For 6 crystals of two elements we calculated the densities of states near the Fermi level with PBE in SIESTA, and the table collects the results. The crystal structures were relaxed beforehand with PBEsol, and these calculations start from those structures. We didn't compute the mean atomic mass. It is set by the formula of each crystal.

```
crystal  structure  mean atomic mass (u)  DOS within 0.2 eV of the Fermi level (states/eV per atom)
ScHf5        P-62m                   156                                                      0.649
HfNb            Cm                   136                                                      1.432
Nb3W2         Fmmm                   129                                                      0.758
Zr3Ga2      P4/mbm                    83                                                      1.060
V3N         P6_322                    42                                                      1.119
LiC6        P6/mmm                    11                                                      0.161
```

The density of states near the Fermi level is highest for HfNb (1.432 states/eV per atom) and lowest for LiC6 (0.161 states/eV per atom). Sorting by mean atomic mass tells you little about the density of states near the Fermi level. The two don't follow each other in any obvious way in this set.